Calculated defect formation energy, maximum shift of a host atom and outward shift of the neighbours for silicon vacancies

We calculated the defect formation energy, maximum shift of a host atom and outward shift of the neighbours of 7 silicon vacancies with PBEsol, using GPAW. The results are collected in the table.

```
crystal  crystal structure                                                                 defect  defect formation energy (eV)  max. shift of a host atom (Å)  mean outward shift of neighbours (Å)
Si3GeO8               Pmmm                             Si vacancy (site 2 of 3), cell of 35 atoms                         14.25                           0.13                                  0.11
WSiC2                  R3m                                           Si vacancy, cell of 27 atoms                          3.93                           0.30                                  0.28
Si15Ge                Amm2                             Si vacancy (site 3 of 8), cell of 31 atoms                          3.07                           0.32                                 -0.20
SiGe                    Cm                             Si vacancy (site 2 of 6), cell of 35 atoms                          2.68                           0.33                                 -0.29
SiGe3                 C2/m  Si vacancy, +0.8% biaxial strain in the (100) plane, cell of 31 atoms                          2.56                           0.39                                 -0.31
ZrSiC2                 R3m                                           Si vacancy, cell of 27 atoms                          6.94                           0.56                                  0.47
Si7Ge                   Pm                             Si vacancy (site 4 of 7), cell of 31 atoms                          3.47                           1.18                                 -0.47
```

- The outward shift of the neighbours ranged from -0.47 Å for the Si vacancy in Si7Ge to 0.47 Å for the Si vacancy in ZrSiC2.
- On the whole, the outward shift of the neighbours tended to be larger where the defect formation energy was higher.
- Comparing the Si vacancy in Si7Ge with the Si vacancy in SiGe gave an exception. The Si vacancy in Si7Ge had a higher defect formation energy, 3.47 eV against 2.68 eV, and still an outward shift of the neighbours that was smaller, -0.47 Å against -0.29 Å.